Density of states near the Fermi level and degree of spin polarisation near the Fermi level of crystals that contain platinum

For 13 crystals that contain platinum, the density of states near the Fermi level and degree of spin polarisation near the Fermi level were calculated at the WC level in SIESTA. The results are tabulated below. Structural relaxation had been done separately, with PBEsol. The mean atomic mass was not a result of the calculations. It followed from the chemical formula.

| crystal | mean atomic mass (u) | DOS within 0.2 eV of the Fermi level (states/eV per atom) | degree of spin polarisation (%) |
|---|---|---|---|
| Fe3Pt2Re3 (Amm2) | 140 | 0.8 | 32.3 |
| CoPd6Pt (R-3m) | 112 | 1.4 | 30.4 |
| FePt (P4/mmm) | 125 | 0.6 | 39.8 |
| FeNi6Pt (P4/mmm) | 75 | 1.2 | 64.4 |
| CoNiPt2 (I-4m2) | 127 | 1.2 | 56.8 |
| MnCo3Pt2 (P4/mmm) | 104 | 1.1 | 8.1 |
| NiPt2 (CdI2 type) | 150 | 1.6 | 47.0 |
| CoCu2Pt (Pmmm) | 95 | 1.1 | 72.3 |
| Fe2CoPt (Pmmm) | 91 | 1.0 | 62.0 |
| MnNi6Pt (P4/mmm) | 75 | 1.5 | 36.4 |
| CoPd4PtSi3 (Pm) | 85 | 0.5 | 41.5 |
| CoNi6Pt (R-3m) | 76 | 1.6 | 66.8 |
| CoNi2Pt (Cmmm) | 93 | 1.4 | 70.2 |

The 6 crystals that contain nickel had a mean density of states near the Fermi level of 1.4 states/eV per atom, the others one of 0.9 states/eV per atom. The degree of spin polarisation near the Fermi level did not follow the density of states near the Fermi level in any evident way.